# The mean nearest-neighbour distance, formation energy and density of crystals that contain gallium

The table lists the mean nearest-neighbour distance, formation energy and density of 16 crystals that contain gallium, calculated with PET-MAD-S 1.6+D3(BJ) in UPET. The mean atomic mass is given by the composition alone and requires no calculation of the crystal.

```
crystal,structure,mean nearest-neighbour distance (Å),mean atomic mass (u),formation energy (eV/atom),density (g/cm³)
GaB5P2N4,Amm2,1.567,20,-0.3738,2.839
GaAl3N4,P3m1,1.894,26,-1.4457,4.065
GaTeCl,Pnnm,2.329,78,-0.8860,4.444
Sc5Ga2InN8,P1,2.033,37,-1.4380,4.735
AlGaTe2,P3m1,2.568,88,-0.4464,4.769
GaAlN2,P3m1,1.904,31,-1.2036,4.795
AlGa2As3,Cmc2_1,2.442,65,-0.4800,4.808
Ga8As5P3,R3m,2.390,64,-0.4617,4.958
Ga4TeSe2S,R3m,2.454,75,-0.6261,4.970
AlGaInSb3,Imm2,2.684,96,-0.2008,5.223
GaTe,P6_3mc,2.545,99,-0.4392,5.418
Ga5InTe6,Cm,2.577,102,-0.4355,5.461
Al2GaIn3N6,Cm,1.971,46,-0.7047,5.939
GaSb3Te2Se4,Cm,2.780,101,-0.2886,6.116
ScGaInN3,P3m1,2.196,45,-0.8318,6.880
GaIn5N6,P31m,2.063,61,-0.2468,6.880
```

The mean atomic mass and the mean nearest-neighbour distance tend to rise together in this table. Take GaTeCl and AlGa2As3. The mean atomic mass of GaTeCl is higher, 78 u against 65 u, but its mean nearest-neighbour distance, 2.329 Å, is smaller than that of AlGa2As3, 2.442 Å. Of all entries, the largest mean nearest-neighbour distance belongs to GaSb3Te2Se4 (2.780 Å) and the smallest mean nearest-neighbour distance to GaB5P2N4 (1.567 Å).